Calculations with PBEsol in VASP provide the minimum optical phonon frequency, bulk modulus, maximum zone-centre phonon frequency without LO shift and volume per atom of 10 crystals of two elements, which are set out in the table below.

| crystal | structure | min. optical phonon at Γ (cm⁻¹) | bulk modulus (GPa) | max. phonon at Γ, no LO shift (cm⁻¹) | volume per atom (Å³) |
|---|---|---|---|---|---|
| WB | WC type | 432.5 | 306.5 | 627 | 11.29 |
| NbCu | NiAs type | 142.4 | 166.7 | 338 | 16.00 |
| AgAu3 | Cu3Au type | 89.6 | 160.8 | 160 | 16.85 |
| CO2 | I-42d | 341.8 | 146.5 | 1089 | 7.64 |
| Au2Bi | cubic Laves | 19.1 | 123.1 | 189 | 20.86 |
| Al2Ni | P-3m1 | 170.1 | 121.4 | 361 | 13.52 |
| NiTe | NiAs type | 102.0 | 118.4 | 214 | 17.70 |
| Si5Pb | P3m1 | 49.5 | 72.5 | 469 | 22.69 |
| La2Hg | I4/mmm | 69.0 | 37.0 | 98 | 29.87 |
| NaIn3 | Cu3Au type | 67.0 | 34.7 | 176 | 24.73 |

Of all the crystals listed, WB shows the highest bulk modulus (306.5 GPa), while the lowest bulk modulus belongs to NaIn3 (34.7 GPa). On the whole, crystals with a higher bulk modulus tend to have a smaller volume per atom, although the tendency is not without exceptions. NbCu runs against this tendency: its bulk modulus of 166.7 GPa is higher than that of CO2 (146.5 GPa), yet its volume per atom, 16.00 Å³, is larger than the 7.64 Å³ found for CO2.